Band gap, volume per atom and formation energy of crystals of space group Cm that contain sulfur from calculation

Listed below are 10 crystals of space group Cm that contain sulfur, each with its band gap, volume per atom and formation energy as calculated with r2SCAN+D3(BJ) in the unnamed code.

```
crystal     band gap (eV)  volume per atom (Å³)  formation energy (eV/atom)
Hf3SeS5              1.25                22.896                      −1.834
ZrHf2Se4S2           0.92                24.445                      −1.669
Hf3Se5S              0.87                24.796                      −1.608
Ta2WMoS8             0.00                18.684                      −1.148
Nb2W2MoS10           0.00                18.345                      −1.124
TaWMoS6              0.00                18.261                      −1.115
NbReMoS6             0.57                18.111                      −1.073
V2W2Te3S5            0.00                20.256                      −0.700
Ga4TeSe2S            1.28                25.257                      −0.624
Sn4Se7S              1.00                25.926                      −0.459
```

A larger volume per atom is, for the most part, accompanied by a larger band gap. One exception is Ta2WMoS8: its volume per atom is larger than that of NbReMoS6 (18.684 Å³ against 18.111 Å³), yet its band gap, 0.00 eV, is smaller than that of NbReMoS6, 0.57 eV. Another counterexample involves Hf3Se5S and Hf3SeS5. The volume per atom of Hf3Se5S is larger, at 24.796 Å³ against 22.896 Å³ for Hf3SeS5, whereas its band gap, 0.87 eV, is smaller than that of Hf3SeS5, 1.25 eV.